### Calculated density and lattice parameter a of crystals of space group P2/m that contain arsenic

Using MACE-MPA-0 as implemented in MACE, we computed the density and lattice parameter a of 6 crystals of space group P2/m that contain arsenic. The table below summarizes these values. The column for mean atomic mass is derived from each formula and does not depend on the calculations.

```
crystal     mean atomic mass (u)  density (g/cm³)  a (Å)
Ga3SbAs2                      80              6.5   6.72
Y4AsClO4                      53              5.0   6.63
ZrPtAs2Cl2                    85              6.1   6.12
BaSrAs4O12                    40              4.9   4.97
Cr3CoAs4                      64              6.8   5.73
TaNbAs4                       96              8.7   7.82
```

The lattice parameter a ranges from 4.97 Å for BaSrAs4O12 up to 7.82 Å for TaNbAs4. The mean atomic mass and the lattice parameter a largely move together, so a higher mean atomic mass mostly comes with a larger lattice parameter a. An exception is ZrPtAs2Cl2: its mean atomic mass is higher than that of Ga3SbAs2 (85 u against 80 u), yet its lattice parameter a is smaller (6.12 Å against 6.72 Å).